### Volume per atom and shortest interatomic distance computed for crystals of two elements

The table listed the volume per atom and shortest interatomic distance of 13 crystals of two elements, calculated with r2SCAN in the unnamed plane-wave code.

\begin{tabular}{lrrr}
\hline
crystal & structure & volume per atom (Å³) & shortest distance (Å) \\
\hline
Cu3N & Pm-3m & 13.58 & 1.893 \\
ScAl2 & cubic Laves & 17.97 & 2.672 \\
GeO2 & rutile & 9.32 & 1.877 \\
ZrO2 & P4\_2/nmc & 11.30 & 2.074 \\
ScAl3 & Cu3Au type & 17.05 & 2.889 \\
CdSe & zinc blende & 28.84 & 2.656 \\
Mo3Si & Pm-3n & 14.57 & 2.442 \\
WSe2 & rutile & 21.41 & 2.497 \\
Cu2O & Pn-3m & 12.76 & 1.838 \\
MgB2 & P6/mmm & 9.55 & 1.772 \\
InSb & zinc blende & 35.22 & 2.840 \\
SbP & rock salt & 21.96 & 2.800 \\
AsP & rock salt & 17.29 & 2.586 \\
\hline
\end{tabular}

Of the crystals listed, ScAl3 had the largest shortest interatomic distance, 2.889 Å, and MgB2 had the smallest shortest interatomic distance, 1.772 Å. The crystals with the larger volume per atom generally also had the larger shortest interatomic distance.

Compared with ScAl3, CdSe had a larger volume per atom, 28.84 Å³ against 17.05 Å³, but a smaller shortest interatomic distance, 2.656 Å against 2.889 Å, contrary to the tendency. Divided into the 3 crystals that contain oxygen and the remaining ones, the table gave mean values of shortest interatomic distance of 1.930 Å and 2.505 Å.